This table collects calculated minimum direct gap and effective hole mass for 14 crystals that contain sulfur. The method throughout is LDA, and the program is SIESTA 5.4.2. All structures were first relaxed with PBE+D3(BJ). Only then were the listed properties calculated, with a different method. The mean atomic mass needs no calculation of this kind, since it is fixed by the formula of each crystal.

\begin{tabular}{lrrrr}
\hline
crystal & structure & mean atomic mass (u) & minimum direct gap (eV) & hole mass (mₑ) \\
\hline
MoSeS & P6\_3mc & 69 & 1.6 & 0.77 \\
W3MoS8 & Imm2 & 75 & 1.6 & 0.65 \\
TaReMo2S8 & Pmm2 & 68 & 1.4 & 0.71 \\
W4Se5S3 & Cm & 102 & 1.3 & 0.74 \\
Mo3SeS5 & Cm & 59 & 1.3 & 0.71 \\
WMoTeS3 & P3m1 & 84 & 1.2 & 0.83 \\
Ga4SeS3 & P3m1 & 57 & 1.2 & 0.31 \\
Ga3SeS2 & C2/m & 59 & 1.1 & 0.29 \\
PtSnS4 & P2/m & 74 & 1.0 & 0.47 \\
GaInS2 & R3m & 62 & 0.8 & 0.26 \\
Ga5InSe4S2 & Cm & 70 & 0.7 & 0.21 \\
GaInSeS & R3m & 74 & 0.6 & 0.19 \\
MgPbSeS & P3m1 & 86 & 0.4 & 0.27 \\
InBi3Se3S3 & R3m & 107 & 0.4 & 0.62 \\
\hline
\end{tabular}

The effective hole mass ranges from 0.19 mₑ for GaInSeS to 0.83 mₑ for WMoTeS3. Broadly, the effective hole mass follows the minimum direct gap: a larger minimum direct gap mostly goes with a larger effective hole mass. One exception is W3MoS8. Its minimum direct gap is larger than that of WMoTeS3 (1.6 eV against 1.2 eV), yet its effective hole mass is smaller (0.65 mₑ against 0.83 mₑ). Comparing GaInS2 with InBi3Se3S3 gives one more exception: GaInS2 has a larger minimum direct gap, 0.8 eV against 0.4 eV, yet a smaller effective hole mass, 0.26 mₑ against 0.62 mₑ. The 5 crystals that contain gallium have a mean effective hole mass of 0.25 mₑ. For the others the mean is 0.64 mₑ.